The table below gives calculated values of the distance to the site's neighbours and substitution energy for 17 point defects in crystals that contain hafnium. All calculations used PBE+D3(BJ) as implemented in VASP.

| crystal | crystal structure | defect | mean distance to neighbours (Å) | substitution energy (eV) |
|---|---|---|---|---|
| ZrHf2Se6 | P-3m1 | Ta-doped, cell of 36 atoms | 2.62 | 1.8 |
| Hf4Te3Se3S2 | P3m1 | Nb-doped, cell of 36 atoms | 2.73 | 1.6 |
| HfSn3SeS7 | Pm | Al-doped, cell of 24 atoms | 2.48 | −0.8 |
| HfReSe2S2 | P-6m2 | As-doped, cell of 24 atoms | 2.61 | 0.4 |
| ZrHf2Se4S2 | P3m1 | As-doped, cell of 36 atoms | 2.66 | 2.0 |
| ZrHf2TeSe5 | P3m1 | I-doped, cell of 36 atoms | 2.92 | −0.5 |
| ZrHf3Se8 | P-3m1 | I-doped, cell of 36 atoms | 2.96 | 0.3 |
| Hf3Se5S | P3m1 | Ti-doped, cell of 36 atoms | 2.53 | 1.0 |
| HfTiTe4 | P-3m1 | Bi-doped, cell of 24 atoms | 3.02 | 3.1 |
| HfTeS | P3m1 | Sb-doped, cell of 27 atoms | 2.94 | 1.2 |
| HfTaSe4 | P-6m2 | As-doped, cell of 24 atoms | 2.67 | 2.1 |
| ZrHfTeS3 | P3m1 | Nb-doped, cell of 24 atoms | 2.51 | 2.3 |
| HfPt2Te5Se | P3m1 | Bi-doped, cell of 36 atoms | 2.78 | 0.1 |
| HfS2 | CdI2 type | Lu-doped, +3% biaxial strain in the (0001) plane, cell of 27 atoms | 2.66 | 0.2 |
| HfIN | R-3m | Y-doped, cell of 24 atoms | 2.31 | 0.4 |
| ZrHf3Te3Se5 | Pm | I-doped, cell of 24 atoms | 2.96 | 0.2 |
| Hf3SeS5 | P3m1 | Cl-doped, cell of 36 atoms | 2.64 | 0.0 |

Bi-doped HfTiTe4 shows the largest distance to the site's neighbours in the set, 3.02 Å, and Y-doped HfIN the smallest, 2.31 Å. The substitution energy and the distance to the site's neighbours do not appear to be related in any systematic way here. The 7 crystals that contain tellurium have a mean distance to the site's neighbours of 2.84 Å, compared with 2.61 Å for the rest.